### Change in volume per atom and substitution energy of point defects in crystals that contain silicon

This entry covers 9 point defects in crystals that contain silicon. Their change in volume per atom and substitution energy come from PET-OMAD-S calculations run in UPET.

| crystal | crystal structure | defect | change in volume (%) | substitution energy (eV) |
|---|---|---|---|---|
| WSi2 | I4/mmm | Zn-doped, cell of 27 atoms | 0.9 | 3.437 |
| Mo3Si5Ge | Fmm2 | As-doped, cell of 27 atoms | 0.8 | 0.860 |
| CoNi3Si8 | I4/mmm | Sn-doped, cell of 24 atoms | 3.4 | 1.398 |
| Pt2SiGe | Pmn2_1 | Al-doped, cell of 32 atoms | -0.4 | -1.018 |
| SiGe | I2_12_12_1 | Sb-doped, cell of 32 atoms | 2.1 | 0.803 |
| TiSi2 | Fddd | Ta-doped, cell of 36 atoms | 0.4 | 0.188 |
| Si3Sn | R-3m | In-doped, cell of 32 atoms | -0.1 | 0.428 |
| Ti5Si3 | P6_3/mcm | Hf-doped, cell of 48 atoms | 0.9 | 0.638 |
| SiGeSn | P-3m1 | P-doped, cell of 24 atoms | -0.1 | 0.313 |

Crystals with a higher substitution energy mostly have a larger change in volume per atom as well. Zn-doped WSi2 and Sb-doped SiGe go against this: Zn-doped WSi2 has a substitution energy of 3.437 eV and Sb-doped SiGe one of 0.803 eV, but the change in volume per atom is 0.9 % for Zn-doped WSi2 and 2.1 % for Sb-doped SiGe, so that of Zn-doped WSi2 is smaller. Sn-doped CoNi3Si8 has the largest change in volume per atom in the table, at 3.4 %, and Al-doped Pt2SiGe the smallest, at -0.4 %.

The defects carry no charge, and the energies assume atoms are exchanged with the pure elements.